Here are elastic constant C44, mean nearest-neighbour distance, elastic constant C12 and elastic constant C11 for 16 crystals that contain platinum. Every value was calculated with PET-OMAD-S, using UPET.

```
crystal,structure,C44 (GPa),mean nearest-neighbour distance (Å),C12 (GPa),C11 (GPa)
Ag5Pt3,R-3m,37.17,2.798,131.54,272.70
PtWMo2,P4/mmm,178.73,2.771,278.20,377.87
In2Pt,antifluorite,28.08,2.760,82.12,131.50
PdPtSnSb,P3m1,49.21,2.733,101.30,155.08
CaPt5,P6/mmm,84.88,2.729,122.62,272.84
Nb6AlPt,Pm-3,48.44,2.644,99.50,289.13
CaZnGaPt,R3m,21.26,2.638,92.61,147.66
Ta6GaPt,Pm-3,62.49,2.633,111.29,374.03
K2PtCl4,P4/mmm,8.09,2.557,5.67,29.95
ZnPtGe2,P-3m1,19.21,2.543,80.90,89.23
PtRhMo6,Pm-3,66.59,2.536,167.69,458.47
Pt6SiGeSn,P-6,42.11,2.506,228.69,247.59
Al4CuPt,R-3m,39.74,2.498,76.06,165.09
PtMo6Si,Pm-3,110.84,2.470,143.01,493.83
Pt6SiGe2,P-6,73.14,2.458,203.69,247.30
PdPtSi,P-62m,81.03,2.436,201.64,292.91
```

For PdPtSi the mean nearest-neighbour distance is 2.436 Å, the smallest in the set, whereas Ag5Pt3 reaches 2.798 Å, the largest. There's no obvious connection between mean nearest-neighbour distance and elastic constant C44 in these numbers.